## Calculated Young's modulus and mean nearest-neighbour distance of crystals of space group P-3m1

For 8 crystals of space group P-3m1, the Young's modulus and mean nearest-neighbour distance were computed with SevenNet-0 using SevenNet, and the results are collected in the following table.

```
crystal    Young's modulus (GPa)  mean nearest-neighbour distance (Å)
Au5PdSn6                      25                               2.8447
Mg3Sb2                        40                               2.9104
Sr2GeTe3                      48                               3.2149
ScGaAu2S4                     50                               2.3788
VMnBi2                        54                               2.8598
VMnSb2                        64                               2.7383
VMnAs2                        74                               2.5170
ZrHfN2                       281                               2.2778
```

- Of the crystals listed, ZrHfN2 has the highest Young's modulus, 281 GPa, and Au5PdSn6 has the lowest Young's modulus, 25 GPa.
- The Young's moduli roughly run against the mean nearest-neighbour distances, with the lower Young's moduli found mostly among the crystals of larger mean nearest-neighbour distance.
- A counterexample is Sr2GeTe3, whose mean nearest-neighbour distance (3.2149 Å) is larger than that of Au5PdSn6 (2.8447 Å) but whose Young's modulus (48 GPa) is higher than the value for Au5PdSn6 (25 GPa).
- Descending the group for the exchanged element (VMnAs2 74 GPa, VMnSb2 64 GPa, VMnBi2 54 GPa), each step lowers the Young's modulus.